A survey of Fermi velocity and density of states near the Fermi level in crystals of the CsCl type

Calculations with PBE in FLEUR MaX-R8.1 supplied the Fermi velocity and density of states near the Fermi level for the 9 crystals of the CsCl type listed here. Relaxation of the crystal structures preceded these calculations and was carried out with PBEsol. The column for mean atomic mass stands apart from the others, since it is obtained from the formula alone.

| crystal | mean Fermi velocity (×10⁵ m/s) | DOS within 0.2 eV of the Fermi level (states/eV per atom) | mean atomic mass (u) |
|---|---|---|---|
| LiIn | 12.38 | 0.3 | 60.88 |
| PtSi | 9.74 | 0.3 | 111.58 |
| NiSn | 6.06 | 0.6 | 88.70 |
| SrTl | 7.80 | 0.6 | 146.00 |
| YTl | 3.61 | 0.7 | 146.64 |
| AlFe | 3.23 | 1.1 | 41.41 |
| TiAl | 2.74 | 1.1 | 37.42 |
| CuRu | 3.92 | 1.2 | 82.31 |
| BaCa | 2.38 | 1.7 | 88.70 |

Crystals with a higher density of states near the Fermi level tend, on the whole, to have a lower Fermi velocity. One departure from the rule concerns CuRu and AlFe. Although CuRu has the higher density of states near the Fermi level (1.2 states/eV per atom, compared with 1.1 states/eV per atom), its Fermi velocity of 3.92 ×10⁵ m/s is higher than the 3.23 ×10⁵ m/s of AlFe. The highest Fermi velocity in the table belongs to LiIn (12.38 ×10⁵ m/s), the lowest to BaCa (2.38 ×10⁵ m/s).